For 11 crystals that contain aluminium I computed the bulk modulus, mean nearest-neighbour distance and minimum direct gap with PBE in the unnamed code, and the results are collected in the table below.

| crystal | structure | bulk modulus (GPa) | mean nearest-neighbour distance (Å) | minimum direct gap (eV) |
|---|---|---|---|---|
| AlIn2As2P | Imm2 | 58 | 2.544 | 0.354 |
| AlHO2 | Pnma | 142 | 1.388 | 5.534 |
| Al5GaP6 | P31m | 82 | 2.382 | 2.120 |
| Sc3AlInN5 | R3m | 198 | 2.217 | 1.680 |
| LuSc3Al2Ga2O12 | R3 | 165 | 1.960 | 4.396 |
| Al3GaIn2P6 | P3m1 | 72 | 2.414 | 1.135 |
| Al2InAs3 | Imm2 | 61 | 2.505 | 0.884 |
| AlGaIn2S6 | R3 | 79 | 2.462 | 0.927 |
| AlHO2 | Pmn2_1 | 151 | 1.370 | 5.645 |
| Sc2AlGaO6 | R3 | 175 | 1.952 | 4.539 |
| Sc2AlN3 | R3 | 143 | 1.998 | 2.342 |

There is a general tendency for the mean nearest-neighbour distance to be smaller where the bulk modulus is higher, with some exceptions. This does not hold for Sc3AlInN5 and AlHO2 (Pnma): the bulk modulus of Sc3AlInN5 is higher (198 GPa compared with 142 GPa), but its mean nearest-neighbour distance is larger, 2.217 Å against 1.388 Å. Of all the entries, Sc3AlInN5 shows the highest bulk modulus (198 GPa) and AlIn2As2P the lowest (58 GPa).